Computed distance to the site's neighbours and change in volume per atom for tin-doped crystals

For this table we took 11 tin-doped crystals and ran PET-OMAD-S+D3(BJ) calculations in UPET 0.3.1 to get their distance to the site's neighbours and change in volume per atom.

```
crystal    crystal structure                      defect  mean distance to neighbours (Å)  change in volume (%)
SiO2                  rutile  Sn-doped, cell of 24 atoms                            1.974                  6.82
BiSb5Te6                P3m1  Sn-doped, cell of 36 atoms                            3.052                  0.02
In2SbP                 P-4m2  Sn-doped, cell of 32 atoms                            2.727                 -0.02
Al5GaSb6                P3m1  Sn-doped, cell of 36 atoms                            2.782                  0.95
GaInCu2O4              P-3m1  Sn-doped, cell of 32 atoms                            2.124                  2.85
Mg2Ge           antifluorite  Sn-doped, cell of 24 atoms                            2.801                  2.26
Ga4AsN3                P-43m  Sn-doped, cell of 32 atoms                            2.201                  1.89
SiC                      R3m  Sn-doped, cell of 40 atoms                            2.062                  2.39
ZnTe                wurtzite  Sn-doped, cell of 36 atoms                            2.564                  0.11
Bi4Se3                  R-3m  Sn-doped, cell of 28 atoms                            2.937                 -0.53
Al4AsP3                  R3m  Sn-doped, cell of 32 atoms                            2.577                  1.49
```

Sn-doped BiSb5Te6 stood out with the largest distance to the site's neighbours of the set, 3.052 Å, and Sn-doped SiO2 with the smallest distance to the site's neighbours, 1.974 Å. We saw distance to the site's neighbours run against change in volume per atom in the main, so that a larger change in volume per atom usually went with a smaller distance to the site's neighbours.

Take Sn-doped Mg2Ge and Sn-doped ZnTe. Sn-doped Mg2Ge had a larger change in volume per atom (2.26 % vs. 0.11 %) but a larger distance to the site's neighbours (2.801 Å vs. 2.564 Å), which went against the trend. Among the 3 crystals that contain antimony, the average distance to the site's neighbours was 2.854 Å, against 2.405 Å among all the others.